For 10 crystals that contain iron, we calculated net spin moment per atom, density and mean nearest-neighbour distance with PBE as implemented in the unnamed code, and the results are collected below.

```
crystal,structure,net moment per atom (μB),density (g/cm³),mean nearest-neighbour distance (Å)
MnGa2FeF10,C2/m,0.64,3.873,1.9148
NbFeO4,I-4m2,0.00,4.691,1.9834
GaInFeO4,R3m,0.59,5.894,2.0098
MnFe2Ge,Heusler,0.75,8.628,2.4637
FeNi2Mo2,C2/m,0.40,9.459,2.4838
FeCo,Fd-3m,2.09,8.363,2.5259
Mn3FeNi3Pt,P-4m2,1.87,9.704,2.5680
Fe5CoPd3Rh,P4mm,1.79,9.477,2.5991
FeGe3Te2SeS,Pm,0.50,5.285,2.6152
FeAu4,R-3m,0.60,16.475,2.7871
```

If you compare crystals two at a time, the one with the higher density mostly also has the larger mean nearest-neighbour distance. The tendency does not hold for FeNi2Mo2 and FeGe3Te2SeS. The density is 9.459 g/cm³ for FeNi2Mo2 and 5.285 g/cm³ for FeGe3Te2SeS, while the mean nearest-neighbour distance is 2.4838 Å and 2.6152 Å respectively, so the mean nearest-neighbour distance of FeNi2Mo2 is smaller. The mean nearest-neighbour distance runs from 1.9148 Å for MnGa2FeF10 up to 2.7871 Å for FeAu4. A word of caution: some of these crystals exist only on paper. Calculations of this kind don't show whether all of them can be made.